**Crystals that contain titanium: computed densities of states near the Fermi level**

The table below lists the densities of states near the Fermi level of 15 crystals that contain titanium, calculated with LDA in SIESTA. The structures used were not relaxed with the present method but had been relaxed earlier with r2SCAN. The column with the mean atomic mass is derived from the formula, not from the calculated results.

| crystal | structure | DOS within 0.2 eV of the Fermi level (states/eV per atom) | mean atomic mass (u) |
|---|---|---|---|
| Zr2Ti2C3N | R-3m | 0.24 | 41 |
| TiNb2Si6 | C222 | 0.26 | 45 |
| TiAl3 | I4/mmm | 0.35 | 32 |
| HfTi3CN3 | P4mm | 0.35 | 47 |
| Ti4CN3 | Cmmm | 0.37 | 31 |
| HfTi3N4 | Pmmm | 0.39 | 47 |
| Ti4VCN4 | Immm | 0.47 | 31 |
| HfTiVN3 | P3m1 | 0.49 | 53 |
| TiMoN | I-4m2 | 0.53 | 53 |
| TiCoSi4 | Amm2 | 0.56 | 37 |
| Ti5Se4 | I4/m | 0.75 | 62 |
| Ti5Se3S | Cm | 0.76 | 56 |
| Ti2Cu3 | I4/mmm | 1.09 | 57 |
| TiTa2Mo3 | P4/mmm | 1.11 | 116 |
| Ti3Rh | Cu3Au type | 1.86 | 62 |

In terms of density of states near the Fermi level, Ti3Rh comes out on top with 1.86 states/eV per atom, and Zr2Ti2C3N at the bottom with 0.24 states/eV per atom. A higher mean atomic mass mostly goes together with a higher density of states near the Fermi level in this table.

An exception is found for TiNb2Si6 and Ti4VCN4: TiNb2Si6 has the higher mean atomic mass of the two (45 u against 31 u), yet its density of states near the Fermi level is lower (0.26 states/eV per atom against 0.47 states/eV per atom). A further exception is found for Zr2Ti2C3N and Ti4CN3: Zr2Ti2C3N has the higher mean atomic mass of the two (41 u against 31 u), yet its density of states near the Fermi level is lower (0.24 states/eV per atom against 0.37 states/eV per atom). When only the 7 crystals that contain nitrogen are considered, the mean density of states near the Fermi level is 0.41 states/eV per atom. The rest average 0.84 states/eV per atom.